This table collects calculated formation energy and elastic constant C11 for 17 crystals of space group P-3m1 that contain silicon. The calculations were carried out in UPET 0.3.1 with PET-OMat-S.

```
crystal     formation energy (eV/atom)  C11 (GPa)
VCo2Si6                        −0.3162     200.05
TaV5Si2C4                      −0.5624     373.46
CoPt2Si6                       −0.4383     203.43
SrTi2Si2                       −0.1987      76.70
Cr2Si                          −0.1646     286.46
SrSi2Sn2                       −0.1293      72.96
Ta4V6GaSi                      −0.2551     254.75
YNbBe2Si2                      −0.5680     290.84
FeCo2Si6                       −0.3779     243.07
TaAl5Si2C4                      0.0360     267.88
BaCaSi4                        −0.3380     111.76
CoNi7Si4                       −0.4855     333.63
BaSrSi4                        −0.3434     111.83
Ni7RuSi4                       −0.4830     340.36
Rb2PtSi2                       −0.0465      13.95
CoPd2Si6                       −0.2986     197.44
ZrSi2N3                        −0.5752     440.62
```

Crystals whose elastic constant C11 is higher mostly turn out to have a lower formation energy. TaAl5Si2C4 goes against this. Its elastic constant C11 is higher than that of BaCaSi4 (267.88 GPa against 111.76 GPa), yet its formation energy is higher (0.0360 eV/atom against −0.3380 eV/atom).

Another case that does not fit is Cr2Si against BaSrSi4. Although Cr2Si has the higher elastic constant C11, at 286.46 GPa rather than 111.83 GPa, its formation energy of −0.1646 eV/atom is higher than the −0.3434 eV/atom calculated for BaSrSi4. Looking at the formation energy, the two ends of the range are TaAl5Si2C4 at 0.0360 eV/atom and ZrSi2N3 at −0.5752 eV/atom.

The calculations say nothing about whether all these crystals can be made, and a number of them exist only on paper.